## Density of states near the Fermi level, volume per atom and density of crystals that contain cobalt

Below are density of states near the Fermi level, volume per atom and density of 10 crystals that contain cobalt, calculated with rev-vdW-DF2 using VASP 6.6.1.

| crystal | structure | DOS within 0.2 eV of the Fermi level (states/eV per atom) | volume per atom (Å³) | density (g/cm³) |
|---|---|---|---|---|
| Co3Ni2Ru | P-3m1 | 1.33 | 11.3 | 9.7 |
| FeCo3 | Cu3Au type | 1.13 | 10.8 | 8.9 |
| CoGe | CsCl type | 0.75 | 12.5 | 8.8 |
| Fe3CoTe4 | P-4m2 | 0.83 | 21.3 | 7.2 |
| CoRhSb2O6 | P4mm | 0.47 | 11.8 | 7.1 |
| CoNiSi2 | Pmc2_1 | 0.33 | 11.9 | 6.1 |
| CoSbH3 | Cmcm | 0.16 | 10.8 | 5.7 |
| FeCoPBr | Pmm2 | 0.70 | 17.2 | 5.4 |
| CoGeH3 | Cmcm | 0.42 | 9.0 | 5.0 |
| CoNiSi4 | R-3m | 0.19 | 12.9 | 4.9 |

Density ranges from 4.9 g/cm³ for CoNiSi4 up to 9.7 g/cm³ for Co3Ni2Ru. As a rule, the entries with a higher density are also those with a higher density of states near the Fermi level. CoNiSi2 and FeCoPBr go against this: CoNiSi2 has the higher density of the two (6.1 g/cm³ against 5.4 g/cm³), yet its density of states near the Fermi level is lower, 0.33 states/eV per atom against 0.70 states/eV per atom.